The table lists maximum shift of a host atom, defect formation energy and density of states near the Fermi level for 8 point defects in crystals that contain silicon. All values were calculated with r2SCAN in the unnamed code.

| crystal | crystal structure | defect | max. shift of a host atom (Å) | defect formation energy (eV) | DOS within 0.4 eV of the Fermi level (states/eV per atom) |
|---|---|---|---|---|---|
| Si3Ge7C4 | R3m | Ge interstitial, cell of 43 atoms | 2.0 | 2.3 | 0.2 |
| WSiC2 | R3m | C-on-W antisite, cell of 28 atoms | 0.3 | 2.0 | 0.4 |
| TiPd5Si | P4/mmm | Ti-on-Si antisite, cell of 28 atoms | 0.1 | 1.4 | 0.4 |
| Ni3PdSi4 | Pm | Si vacancy (site 2 of 4), cell of 31 atoms | 0.2 | 1.4 | 0.3 |
| SiGe | C2/c | Ge-on-Si antisite, cell of 32 atoms | 0.0 | 0.4 | 0.1 |
| Pd2Si | Pnma | Pd-on-Si antisite, cell of 24 atoms | 0.6 | 0.3 | 0.3 |
| ZrTi3Mo4Si8 | C2 | Zr-on-Ti antisite (site 1 of 2), cell of 32 atoms | 0.1 | 0.1 | 0.6 |
| Si4GeC | P3m1 | F interstitial, cell of 25 atoms | 1.0 | -3.0 | 0.2 |

The Ge interstitial in Si3Ge7C4 has the highest defect formation energy, at 2.3 eV. The F interstitial in Si4GeC has the lowest, at -3.0 eV. Sorting by defect formation energy gives no clear order in maximum shift of a host atom. The two look unrelated in this set. The defects are neutral. Their energies are for atoms exchanged with the pure elements.